A look at Fermi velocity, elastic constant C13 and linear thermal expansion coefficient at 300 K across crystals of two elements

This table lists Fermi velocity, elastic constant C13 and linear thermal expansion coefficient at 300 K for 10 crystals of two elements, all calculated with PBEsol in VASP.

```
crystal	mean Fermi velocity (×10⁵ m/s)	C13 (GPa)	linear thermal expansion at 300 K (×10⁻⁶/K)
MoP (WC type)	6.27	167.8	5
NbAs (WC type)	3.39	144.2	6
NbC (WC type)	3.74	145.3	7
V2In (I4/mmm)	3.44	95.0	9
CuIr (WC type)	3.06	157.4	9
TiGa (P4/mmm)	4.26	97.3	11
Sr2N (R-3m)	4.59	4.8	12
AuSn (NiAs type)	11.41	65.8	14
LiPd (WC type)	7.49	39.8	15
InAu2 (I4/mmm)	11.05	108.4	20
```

Crystals with a larger linear thermal expansion coefficient at 300 K mostly have a lower elastic constant C13. It doesn't hold for InAu2 compared with Sr2N. Its linear thermal expansion coefficient at 300 K is larger (20 ×10⁻⁶/K against 12 ×10⁻⁶/K), yet its elastic constant C13, at 108.4 GPa, is higher than that of Sr2N, at 4.8 GPa. Compare CuIr with NbAs as well: CuIr has a larger linear thermal expansion coefficient at 300 K, 9 ×10⁻⁶/K against 6 ×10⁻⁶/K, and still its elastic constant C13 of 157.4 GPa is higher than the 144.2 GPa we get for NbAs. Of all the crystals listed, MoP comes out with the highest elastic constant C13, 167.8 GPa, while Sr2N has the lowest, 4.8 GPa.